We run SIESTA with PW91 on 7 crystals of space group R-3m that contain carbon and report their calculated Fermi velocity and lattice parameter a in the table.

| crystal | mean Fermi velocity (×10⁵ m/s) | a (Å) |
|---|---|---|
| Zr2CN | 7.990 | 3.29 |
| ZrAlC2 | 4.375 | 3.27 |
| HfAlC2 | 4.585 | 3.24 |
| HfTaC2 | 7.390 | 3.22 |
| NbAlC2 | 6.744 | 3.13 |
| TiAlC2 | 4.620 | 3.09 |
| VAlC2 | 5.125 | 2.97 |

Across the table, the Fermi velocity gives no clear guide to the lattice parameter a. The series TiAlC2 3.09 Å, ZrAlC2 3.27 Å, HfAlC2 3.24 Å shows no steady trend in the lattice parameter a down the group.